Calculated density, lattice parameter a and lattice parameter b of crystals of space group Pm that contain germanium

The following table gives density, lattice parameter a and lattice parameter b for each of 7 crystals of space group Pm that contain germanium, as calculated at the optB86b-vdW level in VASP.

| crystal | density (g/cm³) | a (Å) | b (Å) |
|---|---|---|---|
| HfTa3Si2Ge2 | 11.67 | 5.0830 | 3.951 |
| Co2Ni2Si3Ge | 6.67 | 5.2284 | 3.197 |
| CoPd3Si3Ge | 7.75 | 5.5795 | 3.373 |
| SiGe | 3.82 | 6.5135 | 3.941 |
| Si5Ge3 | 3.50 | 5.5390 | 3.918 |
| Ge4TeSeS2 | 4.99 | 4.4354 | 3.883 |
| Ge4TeSeO2 | 5.23 | 4.7348 | 3.637 |

At the upper end of the lattice parameter a column stands SiGe with 6.5135 Å. At the lower end stands Ge4TeSeS2 with 4.4354 Å. For these crystals, knowing the lattice parameter a says little about the density. The lattice parameter a is almost equal for CoPd3Si3Ge (5.5795 Å) and Si5Ge3 (5.5390 Å), whereas the density is 7.75 g/cm³ for the former and 3.50 g/cm³ for the latter.

Not every crystal considered here is necessarily one that can be made. The calculations do not decide this, and some of the structures exist only on paper.